Listed here are 6 crystals of three elements with their volume per atom and density. These are calculated values, obtained with PBE in VASP 6.6.1, not measurements. The mean atomic mass is not a result of the calculations. It follows directly from the chemical formula.

```
crystal,structure,mean atomic mass (u),volume per atom (Å³),density (g/cm³)
CdSiSb2,P-4m2,96.0,31.5,5.056
Nd3Si2I,R-3m,102.6,30.1,5.671
PtTeSe3,R32,111.9,25.2,7.375
PrAgC,P-6m2,86.9,18.2,7.944
HoAuF4,I4mm,73.0,17.9,6.786
ScAl3F,Pm-3m,29.0,17.1,2.811
```

The volume per atom ranges from 17.1 Å³ for ScAl3F to 31.5 Å³ for CdSiSb2. Broadly, the mean atomic mass follows the volume per atom: a larger volume per atom mostly goes with a higher mean atomic mass. CdSiSb2 and PtTeSe3 show an exception. The volume per atom is larger for CdSiSb2 (31.5 Å³, against 25.2 Å³ for PtTeSe3), yet the mean atomic mass of CdSiSb2 is lower: 96.0 u against 111.9 u.